For 6 crystals that contain nitrogen, the formation energy, electron–phonon coupling constant and basal-plane phonon-limited resistivity at 300 K were obtained from PBEsol calculations carried out in the unnamed code, and the results are compiled below.

| crystal | structure | formation energy (eV/atom) | electron–phonon coupling λ | basal-plane phonon-limited resistivity at 300 K (μΩ cm) |
|---|---|---|---|---|
| TaNb2CN2 | P-6m2 | -0.995 | 0.28 | 12.77 |
| Ti2CN | R3m | -0.897 | 0.33 | 16.95 |
| HfTiN2 | P-6m2 | -1.795 | 0.34 | 26.83 |
| ScZrN2 | R-3m | -2.045 | 0.45 | 11.27 |
| TaNbCN | P-6m2 | -0.805 | 0.45 | 20.09 |
| Ti3MoN4 | P-6m2 | -1.418 | 0.45 | 41.30 |

The highest formation energy is found for TaNbCN (-0.805 eV/atom), the lowest for ScZrN2 (-2.045 eV/atom). Within this table, the formation energy shows no systematic dependence on the electron–phonon coupling constant. A mean formation energy of -0.899 eV/atom is found for the 3 crystals that contain carbon, and of -1.753 eV/atom for the others.